**Ionisation energy, electron affinity and band gap in films that contain silver**

Calculations with PBE in CP2K 2026.2 give the ionisation energy, electron affinity and band gap of the 9 films that contain silver shown in the table. All structures are those obtained by prior relaxation with PBEsol.

| crystal | crystal structure | film | ionisation energy (eV) | electron affinity (eV) | band gap (eV) |
|---|---|---|---|---|---|
| LiTa2AgTe6(010) | C2/m | 3.7 Å | 4.883 | 4.4 | 0.5 |
| GaAgTe2(110) | I-42d | 6.7 Å | 4.929 | 4.1 | 0.8 |
| Ag2GeS3(010) | Cmc2_1 | 6.9 Å | 5.756 | 4.5 | 1.3 |
| YAgTe2(100) | P-42_1m | 6.9 Å | 5.299 | 3.9 | 1.4 |
| LiAgCl2(10-10) | R-3m | 6.5 Å | 5.971 | 4.6 | 1.4 |
| CuAgS(010) | Pnma | 7.9 Å | 5.467 | 4.0 | 1.4 |
| ScAgS2(11-20) | R3m | 3.7 Å | 5.903 | 3.9 | 2.0 |
| Ag3PS4(100) | Pmn2_1 | 7.5 Å | 5.732 | 3.6 | 2.1 |
| Na3Ag2Cl5(010) | Immm | 8.3 Å | 5.129 | 3.0 | 2.2 |

The electron affinity ranges from 3.0 eV for Na3Ag2Cl5(010) to 4.6 eV for LiAgCl2(10-10). Electron affinity and band gap tend to move in opposite directions, a larger electron affinity mostly going with a smaller band gap. The tendency does not hold for LiAgCl2(10-10) and GaAgTe2(110): the electron affinity of LiAgCl2(10-10) is larger (4.6 eV against 4.1 eV), while its band gap is larger (1.4 eV against 0.8 eV).